Here are 7 crystals that contain tellurium, each with its effective electron mass and formation energy as calculated using vdW-DF-cx in SIESTA.

<table>
<tr><th>crystal</th><th>structure</th><th>electron mass (mₑ)</th><th>formation energy (eV/atom)</th></tr>
<tr><td>Ge2PbTe3</td><td>Immm</td><td>0.10</td><td>−0.2051</td></tr>
<tr><td>Be3HgTe2S2</td><td>R3m</td><td>0.21</td><td>−0.4226</td></tr>
<tr><td>Ga4TeSe3</td><td>P3m1</td><td>0.08</td><td>−0.5071</td></tr>
<tr><td>Be3CdTe2S2</td><td>R3m</td><td>0.27</td><td>−0.5185</td></tr>
<tr><td>Ca2GaCuTe4</td><td>I-42m</td><td>0.17</td><td>−0.6732</td></tr>
<tr><td>MgBe3Te2S2</td><td>R3m</td><td>0.41</td><td>−0.7344</td></tr>
<tr><td>Sc4GeTe7</td><td>P-3m1</td><td>0.65</td><td>−1.0528</td></tr>
</table>

A larger effective electron mass tends to go with a lower formation energy in this table. One pair that breaks the pattern is Ge2PbTe3 and Ga4TeSe3. Although Ge2PbTe3 has a larger effective electron mass (0.10 mₑ, compared with 0.08 mₑ for Ga4TeSe3), its formation energy is higher (−0.2051 eV/atom, compared with −0.5071 eV/atom). No crystal in the table has a formation energy above that of Ge2PbTe3, which comes to −0.2051 eV/atom, and none falls below that of Sc4GeTe7, at −1.0528 eV/atom.